**Films with (11-20) faces: minimum direct gap, surface energy, ionisation energy and mean nearest-neighbour distance**

Listed here are 7 films with (11-20) faces with their minimum direct gap, surface energy, ionisation energy and mean nearest-neighbour distance, as calculated with PBEsol in GPAW.

| crystal | crystal structure | film | minimum direct gap (eV) | surface energy (J/m²) | ionisation energy (eV) | mean nearest-neighbour distance (Å) |
|---|---|---|---|---|---|---|
| Pb2TeS(11-20) | P3m1 | 6.5 Å | 0.542 | 0.458 | 4.644 | 2.766 |
| GeSnTe2(11-20) | C2/m | 4.3 Å | 0.626 | 0.269 | 4.396 | 2.803 |
| GeS(11-20) | R3m | 16.9 Å | 0.639 | 0.354 | 4.655 | 2.446 |
| VAlC2(11-20) | R3m | 6.5 Å | 0.750 | 2.150 | 4.450 | 1.862 |
| GaBAs2(11-20) | R3m | 7.4 Å | 1.008 | 0.570 | 5.043 | 2.149 |
| Al2TeC(11-20) | R3m | 3.6 Å | 1.597 | 0.563 | 5.063 | 2.063 |
| Li4PCl(11-20) | R-3m | 4.2 Å | 1.651 | 0.410 | 3.855 | 2.350 |

I find the highest surface energy for VAlC2(11-20) and the lowest for GeSnTe2(11-20), at 2.150 J/m² and 0.269 J/m² respectively. On the whole, the mean nearest-neighbour distance is smaller where the surface energy is higher. The mean nearest-neighbour distance of Pb2TeS(11-20) is larger than that of GeS(11-20) (2.766 Å against 2.446 Å), even though Pb2TeS(11-20) has the higher surface energy (0.458 J/m² against 0.354 J/m²).